# Table of formation energy and mean nearest-neighbour distance for crystals of space group P-6m2

This table gives the formation energy and mean nearest-neighbour distance for 13 crystals of space group P-6m2. The values come from calculations with r2SCAN, done in VASP.

| crystal | formation energy (eV/atom) | mean nearest-neighbour distance (Å) |
|---|---|---|
| Zr2TiNb3 | 0.198 | 2.7937 |
| Ba2Au2CS | −0.318 | 2.7143 |
| Hf6VSiC4 | −0.831 | 2.3665 |
| Ta3WN4 | −1.063 | 2.2151 |
| Y4As2Te3 | −1.185 | 2.9972 |
| ZnCd2O3 | −1.252 | 2.1826 |
| Sr2TlAsI2 | −1.370 | 3.3245 |
| ZrTaNb2N4 | −1.458 | 2.2088 |
| Li2SnPbO4 | −1.578 | 2.1136 |
| Zr3CN2 | −1.583 | 2.2883 |
| KCdGeO3F | −1.614 | 1.9557 |
| BaSrPt2O6 | −1.675 | 2.1868 |
| MgCuO2 | −1.804 | 2.0114 |

At the top of the range in mean nearest-neighbour distance stands Sr2TlAsI2, with 3.3245 Å. At the bottom stands KCdGeO3F, with 1.9557 Å. The table shows a link between the two properties. A larger mean nearest-neighbour distance mostly comes with a higher formation energy. Sr2TlAsI2 does not fit the pattern when set beside Hf6VSiC4. Its mean nearest-neighbour distance is larger (3.3245 Å against 2.3665 Å). Its formation energy is lower (−1.370 eV/atom against −0.831 eV/atom).